Calculations with revPBE in SIESTA supplied the minimum direct gap, effective electron mass and effective hole mass shown below for 7 crystals that contain zinc. Structural relaxation had been carried out earlier with PBEsol. Mean atomic masses are derived from the formulae, not from the calculations.

| crystal | structure | minimum direct gap (eV) | mean atomic mass (u) | electron mass (mₑ) | hole mass (mₑ) |
|---|---|---|---|---|---|
| MgSc4ZnO8 | F-43m | 3.761 | 28.39 | 0.6 | 1.116 |
| ZnGeN2 | Pna2_1 | 1.988 | 41.51 | 0.2 | 0.484 |
| Zn2Cd2Te2SeS | P3m1 | 0.974 | 90.23 | 0.1 | 0.254 |
| KLaZnH6 | P3m1 | 1.908 | 27.72 | 0.6 | 0.518 |
| Zn3AlInO6 | R3m | 0.571 | 39.45 | 0.2 | 0.781 |
| Zn2Be2Te2SeS | P3m1 | 1.370 | 64.38 | 0.3 | 0.313 |
| Zn2Pb2Te2SeS | P3m1 | 1.460 | 113.92 | 0.3 | 0.496 |

Of the crystals listed, MgSc4ZnO8 has the largest effective hole mass, at 1.116 mₑ, and Zn2Cd2Te2SeS the smallest, at 0.254 mₑ. Crystals with a larger effective hole mass tend to have a lower mean atomic mass, although the relation is not strict. One exception is Zn2Pb2Te2SeS: its effective hole mass of 0.496 mₑ is larger than the 0.313 mₑ of Zn2Be2Te2SeS, but its mean atomic mass, 113.92 u, is higher than that of Zn2Be2Te2SeS, 64.38 u. Among the entries, 3 crystals contain sulfur. Their mean effective hole mass is 0.354 mₑ, while that of the others is 0.725 mₑ.